## Crystals of space group Pm that contain sulfur: mean nearest-neighbour distance and band gap

The table below holds 13 crystals of space group Pm that contain sulfur. Its columns give the mean nearest-neighbour distance and band gap. The values come from calculations with PBE in Quantum ESPRESSO. The mean atomic mass is not a calculated result. It follows directly from the formula.

```
crystal       mean nearest-neighbour distance (Å)  band gap (eV)  mean atomic mass (u)
Cu2H2SO                                    1.4894           0.00                  29.5
Nb2AlCoS2                                  2.3468           0.00                  56.0
Cd2Hg6Te6SeS                               2.7597           0.00                 144.1
NaLiMn2S4                                  2.3068           0.00                  33.5
CdSnPbS3                                   2.6973           0.21                  89.1
Fe2Se3S                                    2.3120           0.40                  63.4
Fe2SeS3                                    2.2494           0.63                  47.8
ZnCdSeS                                    2.4561           0.82                  72.2
BeCd2HgS4                                  2.3446           0.97                  70.3
Ga4TeSeS2                                  2.4089           1.02                  68.7
BaTiSO2                                    2.1138           1.78                  49.9
Na2H2SO                                    1.5525           2.88                  16.0
Li2H2SO                                    1.4246           3.15                  10.7
```

Of all crystals in the table, Cd2Hg6Te6SeS has the largest mean nearest-neighbour distance, at 2.7597 Å. The smallest mean nearest-neighbour distance belongs to Li2H2SO, at 1.4246 Å. A larger mean nearest-neighbour distance usually means a higher mean atomic mass in this table. The link is a tendency, not an exact one. NaLiMn2S4 and BaTiSO2 do not fit the tendency. NaLiMn2S4 has a larger mean nearest-neighbour distance (2.3068 Å, against 2.1138 Å for BaTiSO2). Its mean atomic mass is lower all the same (33.5 u, against 49.9 u).